### Values of outward shift of the neighbours, density of states near the Fermi level and maximum shift of a host atom for point defects in crystals that contain tellurium

Here we look at 13 point defects in crystals that contain tellurium. For each one the table gives outward shift of the neighbours, density of states near the Fermi level and maximum shift of a host atom, calculated with r2SCAN using the unnamed plane-wave code.

```
crystal	crystal structure	defect	mean outward shift of neighbours (Å)	DOS within 0.4 eV of the Fermi level (states/eV per atom)	max. shift of a host atom (Å)
Cd3Te2Se	C2	Se vacancy, cell of 23 atoms	0.05	0.01	1.2
In4Te3O3	Cm	In vacancy (site 3 of 4), cell of 29 atoms	0.12	0.18	1.3
Cu2SiTe3	Imm2	Si-on-Te antisite (next to 2 Cu and 2 Si), cell of 30 atoms	-0.25	0.28	0.3
Ag2Te	P2_1/c	Ag vacancy (8-fold site), cell of 23 atoms	-0.03	0.30	0.2
ReMoTe2S2	Imm2	Te vacancy (next to 2 Mo and 1 Re), cell of 23 atoms	0.07	0.33	0.1
GaInTe2	P4/mmm	Ga-on-Te antisite (next to 4 Ga and 2 In), cell of 32 atoms	-0.24	0.35	0.5
FeTe2	Pnnm	Fe vacancy, cell of 23 atoms	0.05	0.37	0.1
In4Te3	R-3m	In-on-Te antisite (site 2 of 2), cell of 28 atoms	-0.02	0.37	0.2
Re3SnTe4S4	R3m	Sn-on-Te antisite (next to 2 Re and 1 Sn), cell of 24 atoms	0.02	0.40	0.2
Ag3BiTe4	C2/m	Ag-on-Te antisite (next to 5 Ag and 1 Bi), cell of 24 atoms	-0.07	0.41	0.3
In3Te4	Fd-3m	Te-on-In antisite (6-fold site), cell of 28 atoms	0.07	0.41	0.1
Y8SbAs3Te4	R-3m	As vacancy, cell of 31 atoms	0.04	0.42	0.1
Sb3Te2	R-3m	Sb vacancy (6-fold site), cell of 64 atoms	-0.07	0.55	0.1
```

The outward shift of the neighbours and the maximum shift of a host atom show no clear relation in this table. The In vacancy in In4Te3O3 has the largest outward shift of the neighbours in the table, 0.12 Å. At the other end, the Si-on-Te antisite in Cu2SiTe3 has the smallest outward shift of the neighbours, -0.25 Å.